# Calculated band gaps of crystals of space group C2/c

The following table contains calculated band gaps for 16 crystals of space group C2/c. The calculations used PBE as implemented in VASP 6.6.1. These calculations used structures relaxed in advance with PBEsol. The mean atomic mass is determined by the formula and requires no calculation.

| crystal | mean atomic mass (u) | band gap (eV) |
|---|---|---|
| LiZn2O3 | 30.95 | 0.00 |
| Nb2O5 | 37.97 | 2.62 |
| CaVCl5 | 38.32 | 0.00 |
| CaCrCl5 | 38.47 | 0.69 |
| CaNiCl5 | 39.43 | 0.00 |
| K2HfF6 | 41.19 | 6.47 |
| Mn5C2 | 42.67 | 0.00 |
| MoP4 | 43.97 | 0.00 |
| Sr2ScTaO6 | 49.71 | 3.48 |
| GaCuW2O8 | 52.41 | 0.75 |
| VAg3O4 | 54.82 | 0.86 |
| Y2InN3 | 55.78 | 1.39 |
| Ta2O5 | 63.13 | 3.20 |
| Hg2P3Cl | 88.26 | 1.09 |
| AuSb4 | 136.80 | 0.00 |
| NiPt3 | 160.98 | 0.00 |

In this table the mean atomic mass and the band gap show no clear relation. The mean atomic mass of Nb2O5 (37.97 u) is close to that of CaVCl5 (38.32 u). Their band gap, however, differs clearly, at 2.62 eV and 0.00 eV.